Crystals of three elements: band gaps

The band gaps in the following table were computed in Quantum ESPRESSO with PBE, for 14 crystals of three elements. The relaxation of the structures was done separately, with r2SCAN, before these calculations. The mean atomic mass in the table is not a result of the calculations. It follows directly from the formula.

| crystal | structure | band gap (eV) | mean atomic mass (u) |
|---|---|---|---|
| RbLiSe | P4/nmm | 2.38 | 57.13 |
| Ge4SnPb | I-4m2 | 0.00 | 102.74 |
| Al2BAs3 | P3m1 | 0.25 | 48.26 |
| CaSnO3 | cubic perovskite | 1.85 | 41.36 |
| HfSnO4 | P4/nbm | 3.09 | 60.20 |
| K2PtCl6 | Fm-3m | 1.73 | 54.00 |
| Li7VAs4 | C2/c | 0.93 | 33.27 |
| Ta2WC3 | P-3m1 | 0.00 | 96.96 |
| TiWC | P3m1 | 0.00 | 81.24 |
| CaAs2O6 | P-31m | 3.80 | 31.77 |
| Y2WO6 | Cmce | 0.69 | 50.85 |
| ZrWC2 | P-6m2 | 0.00 | 74.77 |
| In4CuAg | I422 | 0.00 | 105.12 |
| TaGe2Sb | R3m | 0.00 | 111.99 |

- If you separate the 4 crystals that contain oxygen from the others, the mean band gap comes to 2.36 eV for them and 0.53 eV for the rest.
- As a rule, a larger band gap goes with a lower mean atomic mass in this table, with some exceptions.
- This does not hold for HfSnO4 and Al2BAs3. Although HfSnO4 has a larger band gap, 3.09 eV against 0.25 eV, its mean atomic mass of 60.20 u is higher than the 48.26 u of Al2BAs3.